# Data brief: Young's modulus, bulk modulus and maximum zone-centre phonon frequency without LO shift of crystals that contain oxygen

The table lists Young's modulus, bulk modulus and maximum zone-centre phonon frequency without LO shift for 18 crystals that contain oxygen. All values were calculated with PBEsol in the unnamed code.

```
crystal    structure  Young's modulus (GPa)  bulk modulus (GPa)  max. phonon at Γ, no LO shift (cm⁻¹)
Rb2CuAuO2       C2/m                     20                20.8                                   606
LuV4AgO12        P-1                     56                35.1                                   978
LiBiO3           R-3                     52                64.1                                   542
Mg2Sc6O        Fm-3m                    106                65.8                                   380
VSnO4         Pmn2_1                    109                67.9                                   724
TiWO4           Imm2                     87                87.8                                   830
Sc3ZnO         Pm-3m                    197               110.3                                   516
ScTaO4        Pmn2_1                     69               111.9                                   981
ZrO2            Pnma                     67               117.8                                   678
Li2FeCoO4       C2/m                    172               130.3                                   556
LuTaO4          Pnc2                     99               132.6                                   820
LuCuO2          R-3m                    104               134.7                                   685
YInO3            R3c                    152               149.5                                   578
Hf4O           Pm-3m                    216               149.6                                   467
CaLa2SiO6        R-3                    150               154.1                                   719
NaLaHf2O6     P4/mmm                    220               175.1                                   786
CaTi2SnO6     P4/mmm                    258               190.2                                   768
Ir3WO8          Immm                    237               288.3                                   775
```

No clear trend links the maximum zone-centre phonon frequency without LO shift to the Young's modulus here. Split the table by whether the crystals contain lutetium. The 3 that do average 828 cm⁻¹ in maximum zone-centre phonon frequency without LO shift. The rest average 660 cm⁻¹.